### Crystals that contain germanium compared by density of states near the Fermi level, formation energy and volume per atom

The following table gives density of states near the Fermi level, formation energy and volume per atom for each of 8 crystals that contain germanium, as calculated at the PBEsol level in VASP 6.6.1.

| crystal | structure | DOS within 0.2 eV of the Fermi level (states/eV per atom) | formation energy (eV/atom) | volume per atom (Å³) |
|---|---|---|---|---|
| GePbC | P-3m1 | 0.2 | 0.8776 | 20.11 |
| Ge3SnPb2 | I-4m2 | 0.1 | 0.2052 | 30.56 |
| GeSn4 | R-3m | 0.1 | 0.0335 | 32.37 |
| GaGeSbTe4 | I-4m2 | 0.5 | −0.0267 | 28.49 |
| Mn2FeGe | Ama2 | 0.8 | −0.1223 | 11.42 |
| IrMoGe2 | P2_1 | 0.7 | −0.2079 | 14.91 |
| Ir2SiGe | P4/mmm | 0.5 | −0.2846 | 13.95 |
| Ti3V3Si2Ge | P-62m | 1.0 | −0.5870 | 14.34 |

When the crystals are compared pairwise, the one with the larger volume per atom mostly has the lower density of states near the Fermi level. Against this trend, IrMoGe2 has a larger volume per atom than Ir2SiGe (14.91 Å³ versus 13.95 Å³), and still the density of states near the Fermi level of IrMoGe2 is higher: 0.7 states/eV per atom against 0.5 states/eV per atom.